**Table of formation energy and degree of spin polarisation near the Fermi level for crystals that contain oxygen**

The table below gives formation energy and degree of spin polarisation near the Fermi level for 14 crystals that contain oxygen, all calculated with PBEsol using VASP 6.6.1.

<table>
<tr><th>crystal</th><th>formation energy (eV/atom)</th><th>degree of spin polarisation (%)</th></tr>
<tr><td>ScV2AgO6 (I-42m)</td><td>−2.24</td><td>73.41</td></tr>
<tr><td>CaHfFe2O6 (R32)</td><td>−2.23</td><td>67.00</td></tr>
<tr><td>PrBi2ClO4 (P4/mmm)</td><td>−2.06</td><td>96.82</td></tr>
<tr><td>NdFePO (P4/nmm)</td><td>−2.01</td><td>82.27</td></tr>
<tr><td>Ti2FeRuO6 (Cm)</td><td>−1.96</td><td>77.83</td></tr>
<tr><td>Sr2FeSO6 (Fm-3m)</td><td>−1.89</td><td>96.57</td></tr>
<tr><td>Ca2MnCuO6 (P4/mmm)</td><td>−1.86</td><td>55.16</td></tr>
<tr><td>HfRuSn2O6 (P4/mmm)</td><td>−1.72</td><td>6.87</td></tr>
<tr><td>VCdSeO2 (P4/mmm)</td><td>−1.36</td><td>60.07</td></tr>
<tr><td>MgCoPt2O4 (P2/m)</td><td>−1.28</td><td>9.28</td></tr>
<tr><td>Mn3ZnO4 (R-3m)</td><td>−1.24</td><td>55.64</td></tr>
<tr><td>Cd2FeAgO4 (P2/m)</td><td>−0.80</td><td>10.92</td></tr>
<tr><td>SrCoCO2 (P4/mmm)</td><td>−0.71</td><td>45.15</td></tr>
<tr><td>RuPbSeO3 (Amm2)</td><td>−0.67</td><td>13.28</td></tr>
</table>

As a rule, the higher the degree of spin polarisation near the Fermi level, the lower the formation energy, although the trend is not strict. One exception is Sr2FeSO6: its degree of spin polarisation near the Fermi level is higher than that of CaHfFe2O6 (96.57 % against 67.00 %), yet its formation energy is higher (−1.89 eV/atom against −2.23 eV/atom). Of all entries, PrBi2ClO4 has the highest degree of spin polarisation near the Fermi level, at 96.82 %, and HfRuSn2O6 has the lowest, at 6.87 %.